### Surface energy, ionisation energy and minimum direct gap in films with (11-20) faces

Below are surface energy, ionisation energy and minimum direct gap for 9 films with (11-20) faces. The values come from PBE calculations run in VASP.

```
crystal            crystal structure   film  surface energy (J/m²)  ionisation energy (eV)  minimum direct gap (eV)
InCuTe2(11-20)                  P3m1  6.6 Å                   0.22                    4.80                     0.48
In2SbAs(11-20)                   R3m  9.1 Å                   0.35                    4.73                     0.67
TiSiC2(11-20)                   P3m1  6.4 Å                   1.93                    4.51                     0.90
La2ZnP2Te(11-20)               P-6m2  9.2 Å                   0.56                    4.46                     1.17
GaIn2As3(11-20)                 P3m1  4.3 Å                   0.35                    5.16                     1.64
ZnCdSeS(11-20)                   R3m  8.2 Å                   0.20                    5.86                     1.71
Al3GaInAs5(11-20)                R3m  4.1 Å                   0.47                    5.43                     1.93
ZnBeO2(11-20)                   P3m1  8.9 Å                   0.44                    5.94                     2.38
LiAlS2(11-20)                    R3m  7.6 Å                   0.31                    6.10                     2.61
```

As a rule, where the ionisation energy is higher, the minimum direct gap is larger too. Against the trend, InCuTe2(11-20) has a higher ionisation energy than La2ZnP2Te(11-20), 4.80 eV against 4.46 eV, and a minimum direct gap that is smaller, 0.48 eV against 1.17 eV. The minimum direct gap ranges from 0.48 eV for InCuTe2(11-20) to 2.61 eV for LiAlS2(11-20).